**Films that contain indium: ionisation energy, electron affinity and minimum direct gap**

The table lists the ionisation energy, electron affinity and minimum direct gap of 8 films that contain indium, calculated with HSEsol in VASP. Structures were not relaxed with the method used here but earlier, with PBE.

| crystal | crystal structure | film | ionisation energy (eV) | electron affinity (eV) | minimum direct gap (eV) |
|---|---|---|---|---|---|
| GaIn2SbAs2(11-20) | P3m1 | 4.4 Å | 5.486 | 3.6 | 2.14 |
| AlInSbP(11-20) | P3m1 | 8.6 Å | 5.583 | 3.8 | 1.83 |
| In2AsP(11-20) | R3m | 8.6 Å | 5.505 | 3.9 | 1.60 |
| Al2InP2N(11-20) | P3m1 | 5.6 Å | 5.719 | 4.3 | 1.48 |
| InAs(110) | zinc blende | 6.6 Å | 5.370 | 4.3 | 1.40 |
| InSb(110) | zinc blende | 7.0 Å | 5.042 | 4.2 | 1.31 |
| Ga4InAs5(100) | Imm2 | 6.2 Å | 5.474 | 4.5 | 1.13 |
| GaInSb2(11-20) | R3m | 6.8 Å | 5.044 | 4.4 | 0.96 |

The minimum direct gap ranges from 0.96 eV for GaInSb2(11-20) to 2.14 eV for GaIn2SbAs2(11-20). In most cases, a crystal with a larger minimum direct gap has a smaller electron affinity. Compare Al2InP2N(11-20) with InSb(110). The minimum direct gap of Al2InP2N(11-20) is larger (1.48 eV against 1.31 eV), while its electron affinity is larger (4.3 eV against 4.2 eV).